All 15 crystals of three elements in the table were run through the unnamed code with PBE to obtain their elastic constant C13 and elastic constant C44.

```
crystal	C13 (GPa)	C44 (GPa)
TiAlCu2 (P4mm)	120.7	95.09
GeSn3C2 (I-4m2)	59.9	58.12
BaNb2O6 (P-31m)	43.5	25.37
Sc2CN (R-3m)	102.3	114.79
LiBiO3 (R-3)	9.9	0.20
Ga3InN4 (P3m1)	80.9	69.60
KPd2As2 (P4/mmm)	24.8	31.86
Y2ZnPt (P4/mmm)	54.4	37.19
La4BiSb (I4mm)	31.5	23.48
SiSnC2 (R3m)	58.4	97.99
Ti6GaPb (P-6m2)	69.5	34.09
MnNiO3 (R-3)	124.9	95.97
NbSiC2 (P6_3mc)	112.2	64.40
Ni6Sn2C (P-62m)	134.4	70.42
MgAl2As2 (R-3m)	32.8	27.39
```

Looking down the elastic constant C13 column, the values run from 9.9 GPa for LiBiO3 to 134.4 GPa for Ni6Sn2C. Sorting by elastic constant C13 roughly sorts by elastic constant C44 as well, with a higher elastic constant C13 usually meaning a higher elastic constant C44. Compared with SiSnC2, NbSiC2 has a higher elastic constant C13, 112.2 GPa against 58.4 GPa, and nevertheless a lower elastic constant C44, 64.40 GPa against 97.99 GPa.